**Calculated formation energy and mean nearest-neighbour distance for crystals of four elements**

The numbers below are calculated, not measured. They give formation energy and mean nearest-neighbour distance for 12 crystals of four elements, from r2SCAN runs in the unnamed code. The mean atomic mass column comes straight from the formula, not from the calculations.

```json
[
  {"crystal": "ZnPbTeSe", "structure": "R3m", "formation energy (eV/atom)": -0.49, "mean nearest-neighbour distance (Å)": 2.6484, "mean atomic mass (u)": 119.8},
  {"crystal": "YScInN3", "structure": "Imm2", "formation energy (eV/atom)": -1.32, "mean nearest-neighbour distance (Å)": 2.2978, "mean atomic mass (u)": 48.5},
  {"crystal": "Sc2SiGeO7", "structure": "Cm", "formation energy (eV/atom)": -3.10, "mean nearest-neighbour distance (Å)": 1.7463, "mean atomic mass (u)": 27.5},
  {"crystal": "CdSnPb2Se4", "structure": "R3m", "formation energy (eV/atom)": -0.60, "mean nearest-neighbour distance (Å)": 2.9804, "mean atomic mass (u)": 120.2},
  {"crystal": "Pb4TeSe2S", "structure": "P3m1", "formation energy (eV/atom)": -0.49, "mean nearest-neighbour distance (Å)": 2.9111, "mean atomic mass (u)": 143.3},
  {"crystal": "TiTaSi2Ge2", "structure": "F222", "formation energy (eV/atom)": -0.37, "mean nearest-neighbour distance (Å)": 2.5732, "mean atomic mass (u)": 71.7},
  {"crystal": "BaCaZr2O6", "structure": "Cmmm", "formation energy (eV/atom)": -3.52, "mean nearest-neighbour distance (Å)": 2.2040, "mean atomic mass (u)": 45.6},
  {"crystal": "HfTi2C2N", "structure": "P-3m1", "formation energy (eV/atom)": -1.35, "mean nearest-neighbour distance (Å)": 2.1783, "mean atomic mass (u)": 52.0},
  {"crystal": "Ga3BSb3N", "structure": "Cm", "formation energy (eV/atom)": 0.12, "mean nearest-neighbour distance (Å)": 2.1423, "mean atomic mass (u)": 74.9},
  {"crystal": "Al2GaCu3S6", "structure": "C2/m", "formation energy (eV/atom)": -0.74, "mean nearest-neighbour distance (Å)": 2.2028, "mean atomic mass (u)": 42.2},
  {"crystal": "NaMgAlS3", "structure": "C2/c", "formation energy (eV/atom)": -1.28, "mean nearest-neighbour distance (Å)": 2.3360, "mean atomic mass (u)": 28.4},
  {"crystal": "Zn2Cd3Te3S2", "structure": "R3m", "formation energy (eV/atom)": -0.61, "mean nearest-neighbour distance (Å)": 2.5726, "mean atomic mass (u)": 91.5}
]
```

Crystals with a larger mean nearest-neighbour distance mostly have a higher mean atomic mass as well. It's a tendency, not a rule. The trend breaks for NaMgAlS3 and Ga3BSb3N. Their mean nearest-neighbour distances are 2.3360 Å and 2.1423 Å, their mean atomic masses 28.4 u and 74.9 u. So NaMgAlS3 has the larger mean nearest-neighbour distance but a lower mean atomic mass. The largest mean nearest-neighbour distance in the table belongs to CdSnPb2Se4 (2.9804 Å). The smallest belongs to Sc2SiGeO7 (1.7463 Å).